# Table of net spin moment per atom and density of states near the Fermi level for crystals of space group P-6m2

Included here are 8 crystals of space group P-6m2, each with its net spin moment per atom and density of states near the Fermi level. The calculations were carried out in VASP 6.6.1 at the rev-vdW-DF2 level.

```
crystal     net moment per atom (μB)  DOS within 0.2 eV of the Fermi level (states/eV per atom)
WMoBi2Br2                       0.09                                                        1.0
VMoS4                           0.12                                                        0.3
NbVSe4                          0.15                                                        0.7
VNiBr2N2                        0.38                                                        0.9
VAsI                            0.67                                                        0.7
VFeN2Cl2                        0.75                                                        0.4
CrPI                            0.81                                                        0.6
Mn2CoNiGe2                      0.95                                                        0.8
```

Of the crystals listed, VMoS4 has the lowest density of states near the Fermi level (0.3 states/eV per atom) and WMoBi2Br2 the highest (1.0 states/eV per atom). No consistent link between density of states near the Fermi level and net spin moment per atom is apparent in these data. The mean density of states near the Fermi level is 0.6 states/eV per atom for the 5 crystals that contain vanadium and 0.8 states/eV per atom for those that do not.